Density and mean nearest-neighbour distance, calculated with PET-MAD-S 1.6+D3(BJ) in UPET, for 13 crystals that contain antimony. Values are below. Mean atomic mass was taken from the chemical formula. No calculation involved.

<table>
<tr><th>crystal</th><th>structure</th><th>density (g/cm³)</th><th>mean atomic mass (u)</th><th>mean nearest-neighbour distance (Å)</th></tr>
<tr><td>Bi2Sb2Te5Se</td><td>C2/m</td><td>6.94</td><td>137.85</td><td>3.02</td></tr>
<tr><td>InSbTe2S</td><td>R3m</td><td>6.04</td><td>104.77</td><td>2.89</td></tr>
<tr><td>Sb4Te2Se3S</td><td>Pm</td><td>5.91</td><td>101.12</td><td>2.79</td></tr>
<tr><td>Sb4Te2Se3S</td><td>Cm</td><td>5.87</td><td>101.12</td><td>2.79</td></tr>
<tr><td>Ga3In2Sb5</td><td>I-4m2</td><td>5.65</td><td>104.76</td><td>2.69</td></tr>
<tr><td>AlIn4Sb5</td><td>R3m</td><td>5.46</td><td>109.51</td><td>2.76</td></tr>
<tr><td>Ga5InSbAs5</td><td>P3m1</td><td>5.46</td><td>79.98</td><td>2.46</td></tr>
<tr><td>AlGa4Sb3As2</td><td>Cm</td><td>5.25</td><td>82.10</td><td>2.53</td></tr>
<tr><td>Sb4Se3S3</td><td>P2_1/m</td><td>5.20</td><td>82.01</td><td>2.57</td></tr>
<tr><td>Ga3In3Sb2P4</td><td>Cm</td><td>5.05</td><td>76.75</td><td>2.45</td></tr>
<tr><td>AlIn3Sb2P2</td><td>Amm2</td><td>4.98</td><td>84.61</td><td>2.55</td></tr>
<tr><td>B4SbP3</td><td>P-43m</td><td>4.14</td><td>32.24</td><td>2.01</td></tr>
<tr><td>Al2SbAs</td><td>P-4m2</td><td>4.04</td><td>62.66</td><td>2.53</td></tr>
</table>

Most crystals here follow one pattern. The larger the mean nearest-neighbour distance, the higher the density. A few break it. Not all pairs follow. For AlIn3Sb2P2, mean nearest-neighbour distance is 2.55 Å and density is 4.98 g/cm³. For Ga5InSbAs5, mean nearest-neighbour distance is 2.46 Å and density is 5.46 g/cm³. So the larger mean nearest-neighbour distance comes with the lower density here. The density of Bi2Sb2Te5Se is the highest here, 6.94 g/cm³. That of Al2SbAs is the lowest, 4.04 g/cm³.